The table lists the formation energy, shear modulus, effective electron mass and Poisson's ratio of 6 crystals that contain germanium, calculated with rVV10 in the unnamed code.

| crystal | formation energy (eV/atom) | shear modulus (GPa) | electron mass (mₑ) | Poisson's ratio |
|---|---|---|---|---|
| Si3GeS8 (I-42m) | -0.630 | 19.6 | 0.419 | 0.272 |
| InGe2SbS5 (P3m1) | -0.456 | 19.2 | 0.437 | 0.303 |
| SiGeS4 (I4_1/a) | -0.561 | 18.6 | 0.302 | 0.278 |
| SiGe3S8 (I-42m) | -0.484 | 17.9 | 0.251 | 0.282 |
| Ge2TeSe (Pmc2_1) | -0.154 | 10.5 | 0.205 | 0.315 |
| Ge3SnI8 (R-3m) | -0.755 | 8.6 | 0.295 | 0.301 |

The formation energy ranges from -0.755 eV/atom for Ge3SnI8 to -0.154 eV/atom for Ge2TeSe. A higher Poisson's ratio mostly goes with a higher formation energy. Ge3SnI8 runs against this: its Poisson's ratio is higher than that of SiGeS4 (0.301 against 0.278), yet its formation energy is lower (-0.755 eV/atom against -0.561 eV/atom).